Computed shear modulus, maximum zone-centre phonon frequency without LO shift and elastic constant C13 for a set of crystals that contain platinum

This table contains 17 crystals that contain platinum. Their shear modulus, maximum zone-centre phonon frequency without LO shift and elastic constant C13 were not taken from experiment but calculated with MACE-MPA-0 in MACE 0.3.16. The mean atomic mass listed in the table follows from the formula of each crystal rather than from the computed results.

| crystal | shear modulus (GPa) | max. phonon at Γ, no LO shift (cm⁻¹) | mean atomic mass (u) | C13 (GPa) |
|---|---|---|---|---|
| Al3NiCuPt (P3m1) | 34.2 | 316 | 66 | 103.64 |
| Li6PtPb2 (P-62m) | 13.5 | 325 | 72 | 16.24 |
| FeNi9PdPt (P4mm) | 91.7 | 250 | 74 | 167.58 |
| Cu6AgPt (P-6m2) | 41.9 | 216 | 86 | 89.37 |
| Al3NiPtIr (P4mm) | 57.3 | 366 | 88 | 196.14 |
| PtSiSnC (P3m1) | 21.8 | 686 | 88 | 97.18 |
| MnFeNiPt (P4/mmm) | 90.0 | 259 | 91 | 169.28 |
| Co3Ni3PtW (P-4m2) | 111.7 | 224 | 91 | 163.62 |
| PtGe4 (P4/nbm) | 23.1 | 168 | 97 | 71.76 |
| Cu3AgPt (R3m) | 50.4 | 222 | 99 | 87.88 |
| Mn2Ni3Pt3 (P4mm) | 95.3 | 243 | 109 | 166.70 |
| NiPtRh6 (P-6m2) | 97.0 | 215 | 109 | 157.96 |
| Co2Ni2PdPt3 (P4mm) | 90.5 | 220 | 116 | 175.79 |
| Mg2ZnPt3 (R-3m) | 49.2 | 296 | 117 | 83.05 |
| Al3Pt4Ir (P3m1) | 60.8 | 369 | 132 | 151.50 |
| PtRh2 (R32) | 83.6 | 195 | 134 | 144.75 |
| Hf2ZnPt (P4mm) | 51.2 | 153 | 154 | 118.88 |

The elastic constant C13 and the shear modulus largely increase together: the higher the shear modulus, the higher the elastic constant C13 in most cases. An exception to this tendency is NiPtRh6: its shear modulus is higher than that of Al3NiPtIr (97.0 GPa against 57.3 GPa), yet its elastic constant C13 is lower (157.96 GPa against 196.14 GPa). A mean elastic constant C13 of 162.59 GPa is obtained for the 8 crystals that contain nickel, compared with 95.62 GPa for the others. Of all entries, Al3NiPtIr has the highest elastic constant C13, at 196.14 GPa, and Li6PtPb2 the lowest, at 16.24 GPa.